## Maximum zone-centre phonon frequencies without LO shift of crystals of space group Immm

Calculated values of maximum zone-centre phonon frequencies without LO shift are reported here for 8 crystals of space group Immm. They were obtained with UPET 0.3.1 at the PET-OMAD-S level. Unlike the other columns, the mean atomic mass is obtained from the formula alone and not from the calculations.

\begin{tabular}{lrr}
\hline
crystal & mean atomic mass (u) & max. phonon at Γ, no LO shift (cm⁻¹) \\
\hline
TaNb2CN2 & 67.80 & 704.2 \\
ZrW2C3 & 82.49 & 674.1 \\
TaNb2C3 & 67.13 & 641.3 \\
YIn4N5 & 61.82 & 545.3 \\
Ba2Hf2SiCl5 & 83.70 & 432.6 \\
VPd2 & 87.93 & 234.0 \\
TaPd2 & 131.26 & 204.9 \\
NbPd2 & 101.92 & 196.3 \\
\hline
\end{tabular}

The maximum zone-centre phonon frequency without LO shift and the mean atomic mass are inversely correlated in this set: a higher maximum zone-centre phonon frequency without LO shift is mostly accompanied by a lower mean atomic mass. TaNb2CN2 and YIn4N5 depart from this trend: TaNb2CN2 has the higher maximum zone-centre phonon frequency without LO shift (704.2 cm⁻¹ against 545.3 cm⁻¹), yet its mean atomic mass is higher (67.80 u against 61.82 u).